14 films with (10-10) faces, electron affinity and band gap. All values calculated with HSE06 in VASP. Geometry relaxation was done separately, with PBEsol.

| crystal | crystal structure | film | electron affinity (eV) | band gap (eV) |
|---|---|---|---|---|
| MgO(10-10) | wurtzite | 17.2 Å | 2.1 | 4.4 |
| ZnS(10-10) | – | 10 Å, S at the surface | 3.1 | 3.5 |
| SnC(10-10) | wurtzite | 9.2 Å, H-capped | 2.1 | 2.9 |
| ZnSe(10-10) | – | 10 Å, Se at the surface | 3.4 | 2.8 |
| Sc2GaInO6(10-10) | P-3m1 | 5.8 Å | 4.0 | 2.8 |
| MgZnSe2(10-10) | P6_3mc | 7.1 Å | 3.9 | 2.6 |
| HgS(10-10) | P3_221 | 11.9 Å | 4.0 | 2.5 |
| CdSe(10-10) | – | 15 Å, Se at the surface | 4.3 | 2.0 |
| Al4As3N(10-10) | – | 14 Å, N at the surface | 3.6 | 1.6 |
| HgSe(10-10) | P3_121 | 13.5 Å | 4.5 | 1.6 |
| BP(10-10) | wurtzite | 8.3 Å | 4.1 | 1.4 |
| InN(10-10) | wurtzite | 6.1 Å | 4.4 | 1.4 |
| SiGe3(10-10) | P6_3mc | 13.7 Å, H-capped | 3.4 | 1.3 |
| ZnHgSe2(10-10) | P6_3mc | 10.8 Å | 4.5 | 1.3 |

Of the crystals listed, 3 contain mercury. Their mean electron affinity is 4.3 eV, against 3.5 eV for the others. Band gap and electron affinity tend to move in opposite directions: where band gap is larger, electron affinity is mostly smaller. Against the tendency: band gap 2.0 eV for CdSe(10-10) and 1.3 eV for SiGe3(10-10), electron affinity 4.3 eV and 3.4 eV. The electron affinity of CdSe(10-10) is thus larger despite its larger band gap.